## Transverse speed of sound, elastic constant C44 and volume per atom of crystals of three elements

The following table collects transverse speed of sound, elastic constant C44 and volume per atom for 8 crystals of three elements. These are calculated values, obtained with PBE using SIESTA.

```
crystal,transverse speed of sound (km/s),C44 (GPa),volume per atom (Å³)
SrHfO3 (cubic perovskite),3.759,86.7,14.247
AlAgS2 (I-42d),1.840,9.2,21.843
CdCuO2 (P-4m2),2.238,21.3,12.190
ZnCd2Te3 (I-4m2),1.540,16.0,34.404
GaAlP2 (P3m1),3.886,38.6,21.117
AgWO3 (cubic perovskite),2.706,36.8,12.248
ZrCu2Hg (Heusler),2.375,93.0,16.157
Al4RhRu3 (Im-3m),3.680,120.6,13.581
```

If we compare the transverse speed of sound with the elastic constant C44, we see a general tendency for a higher transverse speed of sound to come with a higher elastic constant C44. GaAlP2 and ZrCu2Hg are one example that goes against this tendency. GaAlP2 has the higher transverse speed of sound (3.886 km/s against 2.375 km/s), but its elastic constant C44 is lower: 38.6 GPa against 93.0 GPa. The transverse speed of sound of GaAlP2, 3.886 km/s, is the highest in the table, while that of ZnCd2Te3, 1.540 km/s, is the lowest. Measured volumes are usually slightly smaller than those from PBE, and measured densities correspondingly slightly higher.